# Calculated change in volume per atom and distance to the site's neighbours of point defects in crystals that contain antimony

The table lists the change in volume per atom and distance to the site's neighbours of 10 point defects in crystals that contain antimony, calculated with r2SCAN in the unnamed plane-wave code.

| crystal | crystal structure | defect | change in volume (%) | mean distance to neighbours (Å) |
|---|---|---|---|---|
| Cd2Sn2Sb3P | C2 | 8.33% Bi | 1.6 | 2.981 |
| RhSb3 | Im-3 | 4.17% Pb | 0.6 | 2.849 |
| InSb | zinc blende | Mg-doped, cell of 32 atoms | −0.4 | 2.799 |
| Ga5Sb4As | R3m | 25% Te | 3.8 | 2.730 |
| Mo6SbS8 | R-3 | 12.5% Cl | 4.0 | 2.569 |
| GaSb | zinc blende | Pt-doped, cell of 32 atoms | −0.5 | 2.568 |
| LaPd2Sb2 | P4/nmm | 6.25% Ge | −0.9 | 2.502 |
| AlGaInSb2P | C222_1 | Ni-doped, cell of 24 atoms | −1.6 | 2.477 |
| Ga7Sb6As | R3m | P-doped, cell of 42 atoms | −1.7 | 2.423 |
| Ga3SbAs2 | P3m1 | 12.5% C | −5.3 | 2.061 |

The largest change in volume per atom in the table belongs to Mo6SbS8 with 12.5% Cl (4.0 %), the smallest to Ga3SbAs2 with 12.5% C (−5.3 %). As a tendency, the distance to the site's neighbours grows with the change in volume per atom across these crystals. Compare Mo6SbS8 with 12.5% Cl and RhSb3 with 4.17% Pb: the change in volume per atom is 4.0 % for Mo6SbS8 with 12.5% Cl and 0.6 % for RhSb3 with 4.17% Pb, yet the distance to the site's neighbours of Mo6SbS8 with 12.5% Cl, 2.569 Å, is smaller than that of RhSb3 with 4.17% Pb, 2.849 Å.